## Volume per atom, transverse speed of sound and Young's modulus of crystals that contain nickel: calculated values

For each of 12 crystals that contain nickel, the volume per atom, transverse speed of sound and Young's modulus were calculated with PET-OMat-S using UPET 0.3.1 and are given in the table below.

| crystal | volume per atom (Å³) | transverse speed of sound (km/s) | Young's modulus (GPa) |
|---|---|---|---|
| NiAuSb2 (P-3m1) | 20.905 | 1.7 | 80.1 |
| NiCu2Sn (Pmmn) | 13.810 | 2.1 | 109.1 |
| Co6Ni2SiGe3 (P3m1) | 11.423 | 2.1 | 108.8 |
| In2NiPd (C2/m) | 19.340 | 2.2 | 112.3 |
| MnNi4PdPt2 (Pmm2) | 12.966 | 2.4 | 196.5 |
| FeNi4S8 (R-3m) | 16.287 | 2.5 | 70.0 |
| NiCu (P4/mmm) | 11.186 | 2.7 | 180.0 |
| Fe2Ni2Pt (I4mm) | 12.297 | 2.7 | 224.2 |
| Cd2Fe3Ni3C2 (P4mm) | 11.530 | 2.8 | 180.0 |
| FeNi2Mo2 (C2/m) | 12.758 | 2.9 | 207.5 |
| Ni6Cu2C (Fm-3m) | 10.502 | 2.9 | 193.5 |
| Ga2Ni9Ge (P-3m1) | 11.396 | 3.0 | 205.9 |

Sorting by volume per atom shows a tendency: a larger volume per atom is usually paired with a lower transverse speed of sound. The tendency does not hold for FeNi4S8 and Co6Ni2SiGe3. Although FeNi4S8 has the larger volume per atom, 16.287 Å³ against 11.423 Å³, its transverse speed of sound of 2.5 km/s is higher than the 2.1 km/s of Co6Ni2SiGe3. Co6Ni2SiGe3 and Ga2Ni9Ge have nearly the same volume per atom (11.423 Å³ and 11.396 Å³) but clearly different transverse speeds of sound (2.1 km/s and 3.0 km/s).